**Calculated bulk modulus and maximum zone-centre phonon frequency without LO shift for crystals that contain zinc**

For 16 crystals that contain zinc, I calculated the bulk modulus and maximum zone-centre phonon frequency without LO shift with WC in SIESTA 5.4.2, and the results are in the table below. Unlike the other columns, the mean atomic mass is simply worked out from the formula.

| crystal | structure | bulk modulus (GPa) | mean atomic mass (u) | max. phonon at Γ, no LO shift (cm⁻¹) |
|---|---|---|---|---|
| Zn2HgTe2Se | P3m1 | 51 | 110.9 | 198 |
| MgZnSe2 | Pmn2_1 | 55 | 61.9 | 301 |
| MgZn2Se3 | I-4m2 | 56 | 65.3 | 328 |
| Zn3Cd2Se2S3 | R3m | 60 | 67.5 | 333 |
| ZnPbS2 | R-3m | 85 | 84.2 | 279 |
| Zn2Ge | antifluorite | 72 | 67.8 | 168 |
| ZnSiTe3 | R3c | 62 | 95.3 | 284 |
| Zn3Au | P-6m2 | 125 | 98.3 | 201 |
| ZnSnS2 | R-3m | 79 | 62.1 | 266 |
| ZnHgTeSe | P3m1 | 52 | 118.1 | 212 |
| CaZn3O4 | Amm2 | 121 | 37.5 | 599 |
| MgZnO2 | Pmn2_1 | 110 | 30.4 | 561 |
| TiZn2PbO6 | R3 | 176 | 48.2 | 660 |
| K2ZnCdBi2 | P-6m2 | 22 | 112.3 | 167 |
| Zn3CdO4 | Amm2 | 138 | 46.6 | 593 |
| Zn2AsI | R3m | 35 | 83.1 | 266 |

In terms of maximum zone-centre phonon frequency without LO shift, the range runs from 167 cm⁻¹ for K2ZnCdBi2 up to 660 cm⁻¹ for TiZn2PbO6. Where the maximum zone-centre phonon frequency without LO shift is higher, the mean atomic mass tends to be lower.

Against this, ZnSiTe3 has a higher maximum zone-centre phonon frequency without LO shift than Zn2Ge (284 cm⁻¹ against 168 cm⁻¹), while its mean atomic mass is higher: 95.3 u against 67.8 u. Likewise, TiZn2PbO6 has a higher maximum zone-centre phonon frequency without LO shift than MgZnO2, 660 cm⁻¹ against 561 cm⁻¹, but a higher mean atomic mass, 48.2 u against 30.4 u. Taking the 4 crystals that contain oxygen, the mean maximum zone-centre phonon frequency without LO shift is 603 cm⁻¹, against 250 cm⁻¹ for the rest.